The table holds calculated density and mean nearest-neighbour distance of 14 crystals of two elements. Method: RPBE. Program: GPAW 26.7.0. The mean atomic mass follows directly from the formula. It was not calculated.

```
crystal               mean atomic mass (u)  density (g/cm³)  mean nearest-neighbour distance (Å)
AlN (wurtzite)                          20              3.1                                 1.92
TiO2 (P3_121)                           27              2.1                                 1.83
AlP (zinc blende)                       29              2.3                                 2.40
VN (rock salt)                          32              6.0                                 2.08
Si7Ge (Amm2)                            34              2.6                                 2.39
ZnS (zinc blende)                       49              3.9                                 2.39
AlAs (rock salt)                        51              4.4                                 2.67
In2O3 (R-3c)                            56              6.8                                 2.17
SiSn (zinc blende)                      73              4.3                                 2.65
AlSb (rock salt)                        74              5.1                                 2.90
Al2Au (antifluorite)                    84              7.3                                 2.64
SiSn3 (P3m1)                            96              4.8                                 2.72
WMo (Cmmm)                             140             14.4                                 2.75
Au3W (Fm-3m)                           194             18.1                                 2.85
```

AlSb has the largest mean nearest-neighbour distance in the table, 2.90 Å. The smallest mean nearest-neighbour distance belongs to TiO2, with 1.83 Å. Where the mean nearest-neighbour distance is larger, the mean atomic mass is mostly higher too. Compare AlP and In2O3. For AlP, the mean nearest-neighbour distance is 2.40 Å, for In2O3 it is 2.17 Å. So the mean nearest-neighbour distance of AlP is larger. But the mean atomic mass of AlP, 29 u, is lower than that of In2O3, 56 u.